**The shear modulus, longitudinal speed of sound and Debye temperature of crystals of space group R-3m**

Set out below are the shear modulus, longitudinal speed of sound and Debye temperature of 9 crystals of space group R-3m. Every value was calculated with UPET 0.3.1, using PET-OMAD-S.

```
crystal     shear modulus (GPa)  longitudinal speed of sound (km/s)  elastic Debye temperature (K)
Ni3Pb2Se2                 24.45                                3.12                          200.9
Ag2Bi                     19.42                                3.05                          161.1
SnPbSe2                   22.23                                3.22                          191.9
Nb5CN4                   140.06                                7.61                          620.2
Mg3ZnGe2O8                92.37                                7.82                          670.8
Mg3ZnSi2O8                95.77                                8.79                          763.7
YMg2B6                   125.90                                9.48                          889.9
Mg3ZnSn2O8                79.22                                7.03                          572.7
NaLaO2                    71.37                                7.29                          495.1
```

The longitudinal speed of sound is highest for YMg2B6, with 9.48 km/s, and lowest for Ag2Bi, with 3.05 km/s. In most cases, the crystal with the higher Debye temperature of a given pair is also the one with the higher longitudinal speed of sound. Compare Ni3Pb2Se2 with SnPbSe2: the Debye temperature is higher for Ni3Pb2Se2 (200.9 K, against 191.9 K), whereas the longitudinal speed of sound is lower (3.12 km/s, against 3.22 km/s). Averaged over the 4 crystals that contain magnesium, the longitudinal speed of sound is 8.28 km/s, compared with 4.86 km/s for the others.